The lattice parameter a, band gap and formation energy of crystals of space group P6_3mc that contain selenium

For 7 crystals of space group P6_3mc that contain selenium, we collect here the lattice parameter a, band gap and formation energy as calculated with PBEsol using GPAW.

\begin{tabular}{lrrr}
\hline
crystal & a (Å) & band gap (eV) & formation energy (eV/atom) \\
\hline
Hg3TeSe2 & 4.43 & 0.00 & -0.1926 \\
ZnHgSe2 & 4.15 & 0.00 & -0.4171 \\
Cd3Te2Se & 4.48 & 0.27 & -0.4242 \\
Zn3TeSe2 & 4.08 & 0.54 & -0.5505 \\
MgZnSe2 & 4.08 & 1.57 & -0.9210 \\
Mg3TeSe2 & 4.33 & 1.68 & -1.0676 \\
Mg2SeS & 4.10 & 2.65 & -1.3110 \\
\hline
\end{tabular}

In this set the formation energy and the band gap pull in opposite directions: where the formation energy is higher, the band gap is mostly smaller. Of the crystals in the table, 3 contain magnesium. Their mean band gap is 1.97 eV, against 0.20 eV for the others.